We calculated the mean nearest-neighbour distance, formation energy and density of states near the Fermi level of 13 crystals that contain tungsten with PW91, using SIESTA, and collect the results in the table below.

| crystal | structure | mean nearest-neighbour distance (Å) | formation energy (eV/atom) | DOS within 0.2 eV of the Fermi level (states/eV per atom) |
|---|---|---|---|---|
| WSi | CsCl type | 2.655 | 0.18 | 1.100 |
| NiW | P4/mmm | 2.666 | 0.06 | 0.957 |
| WMo7 | P2/m | 2.743 | 0.00 | 0.643 |
| Ta7W | P2/m | 2.829 | -0.01 | 1.181 |
| NbW | CsCl type | 2.810 | -0.05 | 0.612 |
| TaW5 | P2/m | 2.749 | -0.06 | 0.373 |
| Nb3AlPtW3 | R3 | 2.612 | -0.15 | 1.216 |
| TiAl4W | Amm2 | 2.696 | -0.24 | 0.445 |
| Hf4WSi5 | R-3m | 2.632 | -0.37 | 0.283 |
| TiWSi4 | F222 | 2.521 | -0.40 | 0.333 |
| ZrWN2 | R-3m | 2.223 | -1.07 | 0.478 |
| WMoO5 | I4mm | 1.876 | -1.99 | 0.406 |
| NbWO5 | I4mm | 1.881 | -2.35 | 0.275 |

A larger mean nearest-neighbour distance is, for most of the crystals, accompanied by a higher formation energy. Comparing NbW and WSi shows a deviation from this behaviour, since NbW combines a larger mean nearest-neighbour distance (2.810 Å against 2.655 Å) with a formation energy that is lower (-0.05 eV/atom against 0.18 eV/atom). Values of the formation energy span the interval between -2.35 eV/atom, found for NbWO5, and 0.18 eV/atom, found for WSi.